Calculations with LAK in VASP 6.6.1 gave the densities of states near the Fermi level of 6 crystals of two elements, which are listed in the table. The geometries came from an earlier relaxation with PBE. Mean atomic masses were taken from the chemical formulas, not from the calculations.

| crystal | structure | DOS within 0.2 eV of the Fermi level (states/eV per atom) | mean atomic mass (u) |
|---|---|---|---|
| In2O | Pn-3m | 0.4 | 81.9 |
| Tc2N | P6_3/mmc | 0.5 | 69.3 |
| Bi4As | I4/mmm | 0.6 | 182.2 |
| Fe3Co | P4/mmm | 0.4 | 56.6 |
| Ge5C3 | P3m1 | 0.2 | 49.9 |
| In4Cu | I4/mmm | 0.4 | 104.6 |

- The highest density of states near the Fermi level in the table belonged to Bi4As (0.6 states/eV per atom), the lowest to Ge5C3 (0.2 states/eV per atom).
- Crystals with a higher density of states near the Fermi level mostly had a higher mean atomic mass as well.
- Tc2N and In4Cu went against this tendency. Tc2N had the higher density of states near the Fermi level (0.5 states/eV per atom against 0.4 states/eV per atom), yet its mean atomic mass (69.3 u) was lower than that of In4Cu (104.6 u).